Calculated values of band gap, effective hole mass and effective electron mass for 13 crystals that contain selenium are collected in the table. The calculations used PBEsol in Quantum ESPRESSO 7.5. The column of mean atomic mass follows from the formula alone.

```
crystal      structure  band gap (eV)  hole mass (mₑ)  electron mass (mₑ)  mean atomic mass (u)
RbKSe3              Cm           0.63            1.19                0.52                 72.30
Mg5SeS4          I-4m2           2.85            1.00                0.24                 32.87
Na2YSe2F          Cmmm           1.17            0.81                0.35                 51.97
ZrSnSe2S2           C2           0.91            0.81                0.68                 72.00
NbSe2F      P2_12_12_1           0.53            0.72                0.65                 67.46
Be5CdSe6          P3m1           1.42            0.52                0.33                 52.61
Sc2SeO2         I4/mmm           1.14            0.47                2.91                 40.18
Zn5CdSe2S4          Cm           1.33            0.34                0.13                 60.46
MgZn3CdSe5        Imm2           1.15            0.29                0.10                 72.77
AlCd2AgSe4       I-42m           0.70            0.28                0.08                 84.44
Zn3Se2S           Imm2           1.42            0.26                0.11                 64.36
Zn5TeSe4          Imm2           0.87            0.23                0.09                 77.04
ZnCd3Se4            Pm           0.57            0.19                0.06                 89.81
```

The band gap and the mean atomic mass tend to move in opposite directions: a crystal whose band gap is larger usually has a lower mean atomic mass. Compare Zn3Se2S with Sc2SeO2: Zn3Se2S has the larger band gap, 1.42 eV against 1.14 eV, and still its mean atomic mass (64.36 u) is higher than that of Sc2SeO2 (40.18 u). The band gap hardly separates Sc2SeO2 (1.14 eV) from MgZn3CdSe5 (1.15 eV). Their mean atomic mass, however, does: 40.18 u for Sc2SeO2 and 72.77 u for MgZn3CdSe5. On average, the band gap is 1.63 eV for the 4 crystals that contain sulfur and 0.91 eV for the others. Mg5SeS4 shows the largest band gap here (2.85 eV), NbSe2F the smallest (0.53 eV).